# Volume per atom and minimum optical phonon frequency across crystals that contain cadmium

For 11 crystals that contain cadmium, volume per atom and minimum optical phonon frequency were calculated with Stillinger-Weber using LAMMPS. The results are tabulated below.

| crystal | volume per atom (Å³) | min. optical phonon at Γ (cm⁻¹) |
|---|---|---|
| Cd2HgS3 (P3m1) | 24.9 | 60 |
| Cd2HgS3 (Imm2) | 24.9 | 86 |
| Cd5TeSe4 (Imm2) | 28.9 | 56 |
| Cd3HgSeS3 (Pm) | 25.6 | 68 |
| ZnCdHg4Se6 (Cm) | 27.1 | 52 |
| ZnCd2HgS4 (P-4m2) | 23.5 | 64 |
| Zn2CdTe3 (I-4m2) | 30.2 | 61 |
| Cd3HgTe2Se2 (Pm) | 30.7 | 49 |
| Cd3Te2Se (P3m1) | 31.8 | 47 |
| Cd6Te3SeS2 (Cm) | 29.6 | 57 |
| CdHg4Te4Se (R3m) | 32.6 | 24 |

Where the minimum optical phonon frequency is higher, the volume per atom is mostly smaller. The trend does not hold for Zn2CdTe3 and ZnCdHg4Se6. With 61 cm⁻¹ against 52 cm⁻¹, the minimum optical phonon frequency of Zn2CdTe3 is higher, while its volume per atom, 30.2 Å³ against 27.1 Å³, is larger. With almost equal minimum optical phonon frequency, 60 cm⁻¹ for Cd2HgS3 (P3m1) and 61 cm⁻¹ for Zn2CdTe3, the two differ clearly in volume per atom: 24.9 Å³ against 30.2 Å³.